Crystals that contain tantalum: Fermi velocity and density of states near the Fermi level

Here are 12 crystals that contain tantalum together with their Fermi velocity and density of states near the Fermi level. These values are calculated, not measured: the method is revPBE, and the program is FLEUR MaX-R8.1. A relaxation with PBEsol provided the crystal structures for these calculations. One column is different: the mean atomic mass is simply taken from the formula of each crystal.

| crystal | structure | mean atomic mass (u) | mean Fermi velocity (×10⁵ m/s) | DOS within 0.2 eV of the Fermi level (states/eV per atom) |
|---|---|---|---|---|
| TaNbC2 | P4/mmm | 74.5 | 8.7 | 0.34 |
| TaWMo | I4mm | 153.6 | 8.2 | 0.38 |
| TaNbMo2 | Heusler | 116.4 | 8.0 | 0.59 |
| TaWMo2 | Cmm2 | 139.2 | 7.1 | 0.44 |
| TaB | Cmcm | 95.9 | 6.7 | 0.20 |
| TaNbMo2 | Cmm2 | 116.4 | 6.1 | 0.66 |
| TaSi | NiAs type | 104.5 | 5.5 | 0.45 |
| TaNbMo | I4mm | 123.3 | 5.3 | 0.87 |
| TaRu | P4/mmm | 141.0 | 5.1 | 0.96 |
| TaAl2Ru | I4/mmm | 84.0 | 4.4 | 0.90 |
| Ta2CoNi | Pmmm | 119.9 | 4.0 | 0.98 |
| TaCo3 | Cu3Au type | 89.4 | 2.6 | 0.91 |

Now compare density of states near the Fermi level with Fermi velocity. On the whole, the crystals with a higher density of states near the Fermi level are the ones whose Fermi velocity is lower. A departure from this is found for TaWMo and TaB. Although the density of states near the Fermi level of TaWMo is higher (0.38 states/eV per atom versus 0.20 states/eV per atom), its Fermi velocity is higher (8.2 ×10⁵ m/s versus 6.7 ×10⁵ m/s).